# Table of density, density of states near the Fermi level, formation energy and lattice parameter a for crystals of space group P-6m2 that contain phosphorus

The density, density of states near the Fermi level, formation energy and lattice parameter a given here for 7 crystals of space group P-6m2 that contain phosphorus come from optB88-vdW calculations in SIESTA 5.4.2.

```json
[
  {"crystal": "TaNbP2", "density (g/cm³)": 8.609, "DOS within 0.2 eV of the Fermi level (states/eV per atom)": 0.2, "formation energy (eV/atom)": -0.9521, "a (Å)": 3.342},
  {"crystal": "Co2GeP", "density (g/cm³)": 7.080, "DOS within 0.2 eV of the Fermi level (states/eV per atom)": 0.6, "formation energy (eV/atom)": -0.2928, "a (Å)": 3.441},
  {"crystal": "Ni2GeP", "density (g/cm³)": 6.805, "DOS within 0.2 eV of the Fermi level (states/eV per atom)": 0.5, "formation energy (eV/atom)": -0.2803, "a (Å)": 3.525},
  {"crystal": "CrPI", "density (g/cm³)": 4.532, "DOS within 0.2 eV of the Fermi level (states/eV per atom)": 0.7, "formation energy (eV/atom)": -0.1985, "a (Å)": 3.758},
  {"crystal": "Fe2GeP", "density (g/cm³)": 6.903, "DOS within 0.2 eV of the Fermi level (states/eV per atom)": 1.0, "formation energy (eV/atom)": -0.1331, "a (Å)": 3.332},
  {"crystal": "MoPI", "density (g/cm³)": 5.559, "DOS within 0.2 eV of the Fermi level (states/eV per atom)": 0.8, "formation energy (eV/atom)": -0.0090, "a (Å)": 3.728},
  {"crystal": "BeSiP2", "density (g/cm³)": 2.405, "DOS within 0.2 eV of the Fermi level (states/eV per atom)": 0.5, "formation energy (eV/atom)": 0.4200, "a (Å)": 3.817}
]
```

BeSiP2 has the largest lattice parameter a in the table (3.817 Å), Fe2GeP the smallest lattice parameter a (3.332 Å). As a rule, the lattice parameter a is smaller where the density is higher. TaNbP2 and Fe2GeP run against the tendency. TaNbP2 has the higher density, 8.609 g/cm³ against 6.903 g/cm³, yet the larger lattice parameter a, 3.342 Å against 3.332 Å. Mean lattice parameter a: 3.433 Å for the 3 crystals that contain germanium, 3.661 Å for the rest.